**Computed defect formation energy and maximum shift of a host atom for silicon interstitials**

The following table holds 12 silicon interstitials together with their defect formation energy and maximum shift of a host atom, all calculated by me with SevenNet-0 in SevenNet 0.13.0.

```
crystal,crystal structure,defect,defect formation energy (eV),max. shift of a host atom (Å)
Si3N4,P6_3/m,"Si interstitial, cell of 29 atoms",7.2,0.10
CoNiSi4,P4/mmm,"Si interstitial, −1% biaxial strain in the (001) plane, cell of 25 atoms",3.8,0.32
CoNi3Si8,Cmmm,"Si interstitial, cell of 25 atoms",3.5,0.48
HfSi4GeN8,I-4,"Si interstitial, cell of 29 atoms",3.4,0.88
Si,diamond,"Si interstitial, cell of 33 atoms",2.7,0.09
LaPt2Si2,I4/mmm,"Si interstitial, cell of 26 atoms",2.6,0.65
Si15Ge,Amm2,"Si interstitial, cell of 33 atoms",2.5,0.12
Si5Ge,Imm2,"Si interstitial, cell of 31 atoms",2.3,0.10
Si2Ge3Sn,I-4m2,"Si interstitial, cell of 55 atoms",1.9,0.08
Si3GeO8,C2,"Si interstitial, cell of 25 atoms",1.7,1.60
WSiC2,P6_3mc,"Si interstitial, cell of 33 atoms",1.7,0.70
MoSiC2,R3m,"Si interstitial, cell of 29 atoms",-0.4,0.37
```

In this table the Si interstitial in Si3GeO8 has the largest maximum shift of a host atom, 1.60 Å, and the Si interstitial in Si2Ge3Sn the smallest, 0.08 Å. No clear tendency links the defect formation energy to the maximum shift of a host atom among these crystals.

For these neutral defects, the energies assume that atoms are exchanged with the pure elements.